In this table you will find 7 crystals that contain niobium. I computed their bulk modulus, static permittivity, volume per atom and Young's modulus with PBEsol, running VASP.

| crystal | structure | bulk modulus (GPa) | static relative permittivity | volume per atom (Å³) | Young's modulus (GPa) |
|---|---|---|---|---|---|
| Ta2NbSbO10 | Pm | 25 | 13 | 16.52 | 52.7 |
| NbAg3TeS3 | R3m | 28 | 6 | 26.92 | 36.4 |
| NaLiNb2O6 | C2/c | 81 | 14 | 13.08 | 69.7 |
| NbBiO4 | I4_1/amd | 122 | 88 | 15.54 | 93.1 |
| Y2TaNbO8 | P2 | 160 | 17 | 12.06 | 189.0 |
| YNbO4 | P2/c | 161 | 17 | 12.01 | 183.2 |
| NbAlO4 | I-4m2 | 185 | 23 | 11.41 | 179.7 |

At one end of the range in bulk modulus stands NbAlO4 with 185 GPa, at the other Ta2NbSbO10 with 25 GPa. Where the volume per atom is larger, the bulk modulus is mostly lower. Not every pair fits. For NbAg3TeS3 and Ta2NbSbO10 the volume per atom is 26.92 Å³ and 16.52 Å³, the bulk modulus 28 GPa and 25 GPa, so NbAg3TeS3 has the higher bulk modulus in spite of its larger volume per atom.